For each of 13 films that contain tantalum, the surface energy, mean nearest-neighbour distance, density of states near the Fermi level and work function were calculated with LDA, using the unnamed code, and are entered in the table.

| crystal | crystal structure | film | surface energy (J/m²) | mean nearest-neighbour distance (Å) | DOS within 0.2 eV of the Fermi level (states/eV per atom) | work function (eV) |
|---|---|---|---|---|---|---|
| TaW(100) | Cmmm | 11.1 Å | 3.9 | 2.674 | 1.074 | 4.3 |
| TaRe(100) | Cmmm | 9.4 Å | 3.9 | 2.606 | 0.882 | 4.3 |
| YTaC2(10-10) | R-3m | 4.7 Å | 3.7 | 2.109 | 0.848 | 4.2 |
| Ta2Nb4C3(110) | C2/m | 5.9 Å | 3.4 | 2.083 | 0.687 | 3.9 |
| Ta2AsP(010) | Imm2 | 8.4 Å | 3.0 | 2.493 | 0.640 | 4.9 |
| TiTaSi2(100) | Cmmm | 10.5 Å | 2.3 | 2.538 | 0.636 | 4.3 |
| TiTa3C3(11-20) | R3m | 7.7 Å | 3.9 | 2.060 | 0.609 | 4.1 |
| TaNbN2(100) | Imm2 | 7.3 Å | 3.5 | 2.116 | 0.530 | 4.5 |
| HfTiTaN3(11-20) | P3m1 | 9.2 Å | 2.9 | 2.065 | 0.492 | 3.8 |
| TaNbC2(11-20) | P-6m2 | 6.0 Å | 2.9 | 2.088 | 0.458 | 4.1 |
| TaN(10-10) | P-62m | 7.4 Å | 3.2 | 2.063 | 0.378 | 4.6 |
| TiTaNbC3(11-20) | P3m1 | 7.7 Å | 3.9 | 2.098 | 0.375 | 4.2 |
| TaGeC2(10-10) | P6_3mc | 14.1 Å | 1.9 | 1.974 | 0.240 | 5.0 |

TaGeC2(10-10) has the largest work function, at 5.0 eV. HfTiTaN3(11-20) has the smallest, at 3.8 eV. In this table the surface energy and the work function show no clear relation. The 4 crystals that contain titanium have a mean work function of 4.1 eV, the others one of 4.4 eV.